Computed effective hole mass and band gap for a set of crystals of space group Amm2

This table contains 11 crystals of space group Amm2. Their effective hole mass and band gap were not taken from experiment but calculated with PBEsol in GPAW. These calculations were performed on structures that had already been relaxed at the PBE level. The mean atomic mass is not a calculated result but follows directly from the chemical formula.

```
crystal       mean atomic mass (u)  hole mass (mₑ)  band gap (eV)
Al4SbAs2P                     51.3           0.223          0.620
MgCd3Te4                     109.0           0.187          0.825
Mg2Cd2Te3Se                   91.9           0.266          1.027
MgCd3S4                       61.2           0.383          1.306
SrTi2SnO6                     39.8           1.570          1.801
TiGeO3                        33.7           0.751          2.050
YTaPb2O6                      78.0           0.744          2.716
ScNbPb2O6                     64.8           0.612          2.755
Sr2Bi2BrClO4                  77.3           2.681          3.171
Li2TaNbO6                     38.4           3.228          3.328
ZnBe3O4                       19.6           1.305          3.429
```

A tendency is seen for the band gap to be larger where the effective hole mass is larger. One deviation is found for SrTi2SnO6 and ScNbPb2O6. The effective hole mass is 1.570 mₑ for SrTi2SnO6 and 0.612 mₑ for ScNbPb2O6, while the band gap is 1.801 eV and 2.755 eV, so the band gap of SrTi2SnO6 is smaller despite its larger effective hole mass. Among the listed crystals, the effective hole mass of Li2TaNbO6 is largest and that of MgCd3Te4 is smallest, with 3.228 mₑ and 0.187 mₑ respectively. The 7 crystals that contain oxygen have a mean effective hole mass of 1.556 mₑ, the remaining ones a mean of 0.265 mₑ.